Minimum direct gap and formation energy for a set of crystals of four elements

Below are 10 crystals of four elements with their minimum direct gap and formation energy. The values come from PBEsol calculations run in VASP 6.6.1. Unlike the other columns, the mean atomic mass needs no calculation. The formula fixes it.

```
crystal     structure  mean atomic mass (u)  minimum direct gap (eV)  formation energy (eV/atom)
Li2Mg2CS         P4mm                 17.76                      1.3                     -0.2975
Mg2HfSiO6          Cc                 35.12                      4.8                     -3.0299
Al2In3BN6          Cm                 41.11                      0.9                     -0.4145
Zn2GaInO5    P6_3/mmc                 43.92                      1.2                     -1.6820
LaSc2BiO6      P4/mmm                 53.38                      1.9                     -2.7973
HfTiSn2O6        Pmm2                 55.98                      1.5                     -2.4888
BaY2HfO6          R32                 58.96                      2.6                     -3.2448
Ba2Sn3PbO9     P4/mmm                 65.47                      1.7                     -2.0250
SrCdI2F2         R-3m                 81.97                      2.5                     -2.2408
ZrHf2TiSe8        I-4                 93.99                      0.2                     -1.0104
```

- The formation energy is highest for Li2Mg2CS, at -0.2975 eV/atom, and lowest for BaY2HfO6, at -3.2448 eV/atom.
- Where the formation energy is higher, the minimum direct gap is mostly smaller.
- Not every crystal fits. Li2Mg2CS has the higher formation energy (-0.2975 eV/atom, against -1.0104 eV/atom for ZrHf2TiSe8) but the larger minimum direct gap (1.3 eV, against 0.2 eV).
- Crystals that contain oxygen, 6 in all, average -2.5446 eV/atom in formation energy, against -0.9908 eV/atom for the rest.